# Computed densities of states near the Fermi level for crystals that contain tin

For 15 crystals that contain tin, the densities of states near the Fermi level were calculated with PBE in VASP and are given in the table. The mean atomic mass is fixed by the formula of each crystal.

| crystal | structure | mean atomic mass (u) | DOS within 0.2 eV of the Fermi level (states/eV per atom) |
|---|---|---|---|
| AgSnF6 | P-1 | 42.57 | 0.61 |
| Si2GeSnC2 | Imm2 | 45.26 | 0.28 |
| Si3Ge2SnC2 | Pm | 46.53 | 0.26 |
| BaZrNbSnO6 | P4mm | 53.62 | 0.30 |
| Rb2Sn2O5 | P4/mmm | 54.26 | 0.11 |
| Ni4Si3Sn | R3 | 54.72 | 0.44 |
| Ti4AlMo2Sn | R-3m | 66.13 | 0.54 |
| Li4Cd2SnPb | R-3m | 72.31 | 0.33 |
| MgSnAs2 | Ima2 | 73.21 | 0.45 |
| Zr2Mo3Sn2C3 | P3m1 | 74.38 | 0.68 |
| Cu4SnAs4 | P-43m | 74.73 | 0.50 |
| WSnC2 | P3m1 | 81.64 | 0.26 |
| HgSn2N2 | P4mm | 93.20 | 0.32 |
| Ag4Sn | Ccce | 110.04 | 0.38 |
| InAu6Sn | P4/mmm | 176.92 | 0.33 |

The highest density of states near the Fermi level in the table belongs to Zr2Mo3Sn2C3, at 0.68 states/eV per atom, and the lowest to Rb2Sn2O5, at 0.11 states/eV per atom. No clear trend links the mean atomic mass to the density of states near the Fermi level here.